Summary of lattice parameter c, mean nearest-neighbour distance and density in crystals of space group Pnnm

Using SevenNet 0.13.0 with SevenNet-l3i5, we computed the lattice parameter c, mean nearest-neighbour distance and density of 10 crystals of space group Pnnm. The table summarizes the results.

| crystal | c (Å) | mean nearest-neighbour distance (Å) | density (g/cm³) |
|---|---|---|---|
| CuAuSn2 | 4.33 | 2.7292 | 9.552 |
| La4Se3N2 | 4.13 | 2.6226 | 5.749 |
| La4S3N2 | 4.07 | 2.5753 | 5.210 |
| OsSe2 | 3.79 | 2.4656 | 10.251 |
| GaS | 3.70 | 2.3435 | 3.571 |
| RuS2 | 3.59 | 2.2764 | 5.927 |
| FeS2 | 3.39 | 2.2262 | 4.888 |
| InHO2 | 3.33 | 1.4700 | 6.030 |
| PtGe2 | 3.01 | 2.5257 | 10.322 |
| RuP2 | 2.91 | 2.2876 | 6.122 |

In this set, the lattice parameter c is largest for CuAuSn2 (4.33 Å) and smallest for RuP2 (2.91 Å). As the lattice parameter c rises, the mean nearest-neighbour distance mostly rises too, though not in every case. Compare RuS2 and PtGe2: RuS2 has the larger lattice parameter c, 3.59 Å against 3.01 Å, yet its mean nearest-neighbour distance of 2.2764 Å is smaller than the 2.5257 Å found for PtGe2. FeS2 is another exception: its lattice parameter c of 3.39 Å is larger than the 2.91 Å of RuP2, yet its mean nearest-neighbour distance of 2.2262 Å is smaller than the 2.2876 Å of RuP2.